Gap between filled and empty levels and outward shift of the neighbours for a set of point defects in crystals that contain silicon

Calculations with PBE+D3(BJ) in CP2K were performed for 10 point defects in crystals that contain silicon, and the resulting gap between filled and empty levels and outward shift of the neighbours are collected in the table below.

\begin{tabular}{lrrrr}
\hline
crystal & crystal structure & defect & gap between filled and empty levels (eV) & mean outward shift of neighbours (Å) \\
\hline
Si3SnC4 & P-43m & Si-on-C antisite, cell of 32 atoms & 0.9 & 0.246 \\
SiGe5N8 & F-43m & Ge vacancy (4-fold site), cell of 27 atoms & 0.0 & 0.185 \\
Si2GeSnO8 & Cmmm & Ge-on-Si antisite, cell of 24 atoms & 2.2 & 0.078 \\
Li2CdSiO4 & C2/m & O vacancy (5-fold site), −2.4\% biaxial strain in the (001) plane, cell of 23 atoms & 1.3 & 0.070 \\
SiO2 & Pbcn & O vacancy, cell of 23 atoms & 3.1 & -0.053 \\
SiGeO4 & I4\_1md & Si-on-Ge antisite, cell of 48 atoms & 2.7 & -0.078 \\
Ge2SiN4 & I-42d & N vacancy, cell of 27 atoms & 0.0 & -0.082 \\
Si5SnC6 & P3m1 & Si-on-Sn antisite, cell of 48 atoms & 1.3 & -0.196 \\
SiGe3O8 & C2 & O vacancy (site 4 of 4), cell of 23 atoms & 3.8 & -0.279 \\
SiC & Cmmm & C-on-Si antisite, cell of 28 atoms & 0.0 & -0.279 \\
\hline
\end{tabular}

The gap between filled and empty levels and the outward shift of the neighbours do not appear to be related in any clear way here. For the 5 crystals that contain oxygen, the mean gap between filled and empty levels is 2.6 eV. For the remaining crystals it is 0.4 eV.